# Crystals that contain potassium compared by density, shear modulus and elastic constant C44

Calculations with PBEsol in Quantum ESPRESSO supplied the density, shear modulus and elastic constant C44 shown for the 10 crystals that contain potassium in this table.

```
crystal         structure  density (g/cm³)  shear modulus (GPa)  C44 (GPa)
KNbO3    cubic perovskite            4.728               120.38         94
KScO2                R-3m            3.594                68.14         49
KMgP               P4/nmm            2.147                21.62         15
K3Bi                Fm-3m            3.468                 6.76         14
KF              rock salt            2.594                18.40         14
KPdF3    cubic perovskite            4.444                20.27         11
K2Se         antifluorite            2.392                 8.82          8
K2CuBr4            P4/mmm            3.426                 7.27          7
KGeI3    cubic perovskite            4.115                11.35          7
KPbBr3   cubic perovskite            4.010                 7.72          3
```

At 120.38 GPa, the shear modulus of KNbO3 is the highest listed, whereas that of K3Bi, at 6.76 GPa, is the lowest. As a rule, though with exceptions, a crystal whose shear modulus is higher also has a higher elastic constant C44. Among the crystals that break the pattern are KGeI3 and K3Bi, where a higher shear modulus for KGeI3 (11.35 GPa against 6.76 GPa) goes with a lower elastic constant C44 (7 GPa against 14 GPa).